What follows is a table of 7 crystals that contain arsenic with their linear thermal expansion coefficient at 300 K and mean nearest-neighbour distance, each value calculated with PET-OMAD-S in UPET.

| crystal | structure | linear thermal expansion at 300 K (×10⁻⁶/K) | mean nearest-neighbour distance (Å) |
|---|---|---|---|
| Al4As3N | P-43m | 3.57 | 2.1631 |
| AlBAsN | R3m | 3.66 | 1.7887 |
| AlIn3As4 | P-43m | 4.06 | 2.5380 |
| B3SbAs2 | Imm2 | 4.12 | 2.0949 |
| GaIn3As4 | P-4m2 | 7.55 | 2.5769 |
| Li3As | P6_3/mmc | 24.43 | 2.5322 |
| Na2MgZnAs2 | P-4m2 | 25.58 | 2.7558 |

The linear thermal expansion coefficient at 300 K follows the mean nearest-neighbour distance fairly well, in the sense that crystals whose mean nearest-neighbour distance is larger mostly have a larger linear thermal expansion coefficient at 300 K too. Al4As3N and AlBAsN go against the trend. With a mean nearest-neighbour distance of 2.1631 Å, Al4As3N lies above AlBAsN at 1.7887 Å, while its linear thermal expansion coefficient at 300 K is smaller, at 3.57 ×10⁻⁶/K against 3.66 ×10⁻⁶/K. With a mean nearest-neighbour distance of 2.5380 Å, AlIn3As4 is almost level with Li3As at 2.5322 Å, but the linear thermal expansion coefficient at 300 K is 4.06 ×10⁻⁶/K for AlIn3As4 and 24.43 ×10⁻⁶/K for Li3As. The largest mean nearest-neighbour distance belongs to Na2MgZnAs2 and the smallest mean nearest-neighbour distance belongs to AlBAsN, with values of 2.7558 Å and 1.7887 Å.